## Computed volume per atom and formation energy of crystals of three elements

For 10 crystals of three elements, the volume per atom and formation energy given here come from PBEsol calculations run in VASP. Unlike the other columns, the mean atomic mass follows directly from the formula.

```
crystal	volume per atom (Å³)	mean atomic mass (u)	formation energy (eV/atom)
Si2GeC (Pmm2)	15.40	35.2	0.37
FeCoSn2 (P2_1)	15.35	88.0	0.06
PtIrW2 (Pmm2)	14.88	188.7	-0.31
NiRu3Si8 (Pmmm)	14.20	48.9	-0.41
LiHgTe (Pnma)	23.28	111.7	-0.45
ZrTa3C4 (C2/m)	11.34	85.3	-0.75
TaNb2N3 (P3m1)	12.84	68.1	-0.92
GePbO4 (I4_1md)	11.79	57.3	-1.26
YAl7N8 (Cmmm)	9.13	24.4	-1.33
EuNb2O6 (P4/mmm)	13.51	48.2	-2.99
```

The volumes per atom span 9.13 Å³ (YAl7N8) to 23.28 Å³ (LiHgTe). Where the formation energy is higher, the volume per atom is mostly larger too. ZrTa3C4 and EuNb2O6 go against this tendency: ZrTa3C4 has the higher formation energy (−0.75 eV/atom against −2.99 eV/atom), yet its volume per atom is smaller (11.34 Å³ against 13.51 Å³). The same deviation occurs for FeCoSn2 and LiHgTe. With a formation energy of 0.06 eV/atom against −0.45 eV/atom, FeCoSn2 has the higher formation energy, while its volume per atom (15.35 Å³) is smaller than that of LiHgTe (23.28 Å³).